The table below gives the electron affinity, mean nearest-neighbour distance and band gap of 13 films that contain sulfur. I calculated all values with LDA in VASP.

| crystal | crystal structure | film | electron affinity (eV) | mean nearest-neighbour distance (Å) | band gap (eV) |
|---|---|---|---|---|---|
| Na2SO4(010) | Fddd | 11.9 Å | 2.22 | 1.701 | 4.6 |
| Zn4SeS3(11-20) | P3m1 | 3.8 Å | 3.37 | 2.233 | 3.0 |
| MgZn2S3(010) | Cc | 11.5 Å | 3.62 | 2.287 | 2.6 |
| SrCa2S3(001) | – | 9 Å, Ca at the surface | 2.98 | 2.826 | 2.3 |
| Na2S(110) | antifluorite | 6.8 Å | 2.75 | 2.704 | 2.0 |
| ZnCdHgS3(010) | Imm2 | 7.9 Å | 4.66 | 2.364 | 1.2 |
| Mg3ZnS4(110) | P4/mmm | 7.6 Å | 4.18 | 2.473 | 1.2 |
| Zn5TeS4(100) | I-4m2 | 5.8 Å | 4.01 | 2.287 | 1.1 |
| CdHgTeS(11-20) | P3m1 | 8.7 Å | 4.61 | 2.537 | 1.0 |
| PbS(001) | rock salt | 17.5 Å | 3.78 | 2.765 | 0.8 |
| Sb4Te3S3(010) | C2/m | 8.2 Å | 4.30 | 2.575 | 0.8 |
| Mg2SO(001) | – | 8 Å, S at the surface | 4.26 | 2.116 | 0.4 |
| VTl2CS(11-20) | P-6m2 | 3.4 Å | 3.57 | 2.271 | 0.2 |

Sorting the crystals by mean nearest-neighbour distance does not bring their band gaps into any recognizable pattern. The mean nearest-neighbour distance ranges from 1.701 Å for Na2SO4(010) to 2.826 Å for SrCa2S3(001).